The values in the table are computed ones: the volume per atom and band gap of 19 crystals of space group R3, from PBEsol runs in VASP. We list the mean atomic mass as well, but it is fixed by the formula and not computed in these runs.

```
crystal      volume per atom (Å³)  band gap (eV)  mean atomic mass (u)
TiMnNi2O6                    9.38          0.746                 31.62
ScAl2Ga5O12                  9.68          3.467                 31.98
Si7Ge                       18.30          0.000                 33.65
Ni3SeO6                      9.59          0.000                 35.10
Sc3Ga3WO12                  10.80          3.285                 37.89
Ni4P3S5                     13.72          0.000                 40.67
CrFeCo6Si8                  10.79          0.000                 42.88
Al4Co3Ni                    11.81          0.000                 42.93
CoNi3Si4                    10.93          0.000                 43.42
Co6PdPtSi8                  11.42          0.000                 54.99
NiRu3Si4                    12.46          0.000                 59.28
TaNb5N6                     12.85          0.000                 60.79
Hf2CdCuO6                   12.03          0.000                 62.89
ZnGeBi2O6                   12.20          3.015                 65.20
Ti2Al9NiPt3                 16.34          0.000                 65.50
Al3Pd4Ge                    14.43          0.000                 72.41
TaNbMoP3                    15.05          0.000                 77.12
Ta3V3GaGe                   15.04          0.000                104.75
Cu3Au2PdSn6                 19.96          0.000                116.94
```

The largest volume per atom belongs to Cu3Au2PdSn6 (19.96 Å³), the smallest volume per atom to TiMnNi2O6 (9.38 Å³). Crystals with a larger volume per atom tend to have a higher mean atomic mass as well, though this is not a strict rule. The tendency does not hold for Si7Ge and Hf2CdCuO6. The volume per atom of Si7Ge is larger, 18.30 Å³ compared with 12.03 Å³, but its mean atomic mass, 33.65 u, is lower than that of Hf2CdCuO6, 62.89 u. If we split the table into the 6 crystals that contain oxygen and the rest, the mean volume per atom comes out at 10.61 Å³ and 14.08 Å³ respectively.